Below are the density of states near the Fermi level and work function of 13 films with (100) faces, all computed with PBEsol using SIESTA 5.4.2. Structures come from an earlier relaxation with r2SCAN.

| crystal | crystal structure | film | DOS within 0.2 eV of the Fermi level (states/eV per atom) | work function (eV) |
|---|---|---|---|---|
| SrSnP(100) | P4/nmm | 8.6 Å | 0.346 | 3.00 |
| HfNi2Si2(100) | I4/mmm | 5.6 Å | 0.747 | 4.43 |
| RuB2(100) | Pmmn | 5.7 Å | 0.370 | 5.08 |
| HfTiSi3Ge(100) | C2 | 6.5 Å | 0.561 | 4.02 |
| Ru2Si(100) | Pnma | 7.9 Å | 0.824 | 4.34 |
| KLaNb2O6(100) | I-42m | 5.6 Å | 0.495 | 2.71 |
| Nb8Sn(100) | I4/mmm | 9.8 Å | 1.202 | 3.38 |
| TiNiSiGe(100) | Pmn2_1 | 5.8 Å | 0.782 | 4.35 |
| Al2NiPt(100) | I4/mmm | 10.4 Å | 0.404 | 4.67 |
| SiC(100) | Pmma | 7.5 Å | 0.272 | 4.60 |
| NbNi3(100) | Pmmn | 6.3 Å | 0.492 | 4.60 |
| Ti3MoSi2C6(100) | C2 | 9.7 Å | 0.274 | 3.76 |
| Al6CuRu2(100) | C2/m | 12.5 Å | 0.369 | 3.76 |

- The density of states near the Fermi level says little about the work function in this set of crystals.
- Similar density of states near the Fermi level does not mean similar work function: RuB2(100) and Al6CuRu2(100) have 0.370 states/eV per atom and 0.369 states/eV per atom, but 5.08 eV and 3.76 eV.
- Nb8Sn(100) tops the table in density of states near the Fermi level with 1.202 states/eV per atom, while SiC(100) is at the bottom with 0.272 states/eV per atom.